Calculated band gap and electron affinity of films that contain tin

I run vdW-DF-cx calculations in SIESTA for 7 films that contain tin, and the table shows the resulting band gap and electron affinity. The structures come from an earlier relaxation with PBEsol, not with the method used here.

```
crystal         crystal structure             film  band gap (eV)  electron affinity (eV)
CdSnO3(0001)                  R-3           10.0 Å          1.699                    4.69
Cs2SnCl6(110)               Fm-3m           14.6 Å          2.567                    4.51
Cs2SnBr6(111)               Fm-3m            6.2 Å          1.751                    4.32
SnPb4Se5(100)              I4/mmm            8.6 Å          0.808                    3.68
SnPbSeS(11-20)                R3m            8.4 Å          0.918                    3.50
RbSn3(0001)              P6_3/mmc           10.7 Å          0.299                    3.05
SnC(11-20)               wurtzite  3.5 Å, H-capped          3.884                    1.60
```

Here the electron affinity and the band gap seem unrelated, at least in any way the table makes clear. SnC(11-20) has the largest band gap in the table, 3.884 eV, and RbSn3(0001) the smallest, 0.299 eV.